Comparing mean nearest-neighbour distance, minimum optical phonon frequency and Fermi velocity across crystals of two elements

Here, 8 crystals of two elements are listed with their mean nearest-neighbour distance, minimum optical phonon frequency and Fermi velocity. Each value was computed with r2SCAN in GPAW.

| crystal | mean nearest-neighbour distance (Å) | min. optical phonon at Γ (cm⁻¹) | mean Fermi velocity (×10⁵ m/s) |
|---|---|---|---|
| Ag2Pb (antifluorite) | 2.876 | 80.87 | 10.6 |
| Li3Ag (Fm-3m) | 2.798 | 174.40 | 8.3 |
| ReW3 (Immm) | 2.717 | 97.24 | 6.5 |
| TaGe (NiAs type) | 2.706 | 102.49 | 5.4 |
| In2Ni (antifluorite) | 2.666 | 139.69 | 10.1 |
| VAl3 (I4/mmm) | 2.651 | 227.50 | 2.0 |
| LiZn2 (P6/mmm) | 2.567 | -25.32 | 10.3 |
| HfH2 (fluorite) | 2.039 | 1064.54 | 2.9 |

Of all crystals in the table, Ag2Pb has the highest Fermi velocity, at 10.6 ×10⁵ m/s. VAl3 has the lowest Fermi velocity, at 2.0 ×10⁵ m/s. Crystals with a higher Fermi velocity tend to have a lower minimum optical phonon frequency. This is a general trend and not a strict rule. One exception can be seen when Li3Ag is compared with TaGe. Li3Ag has the higher Fermi velocity, 8.3 ×10⁵ m/s against 5.4 ×10⁵ m/s. But its minimum optical phonon frequency is higher, 174.40 cm⁻¹ against 102.49 cm⁻¹. The table lists the phonon frequencies. Imaginary frequencies are written in it as negative values. Such a frequency shows that the structure is not stable in this form.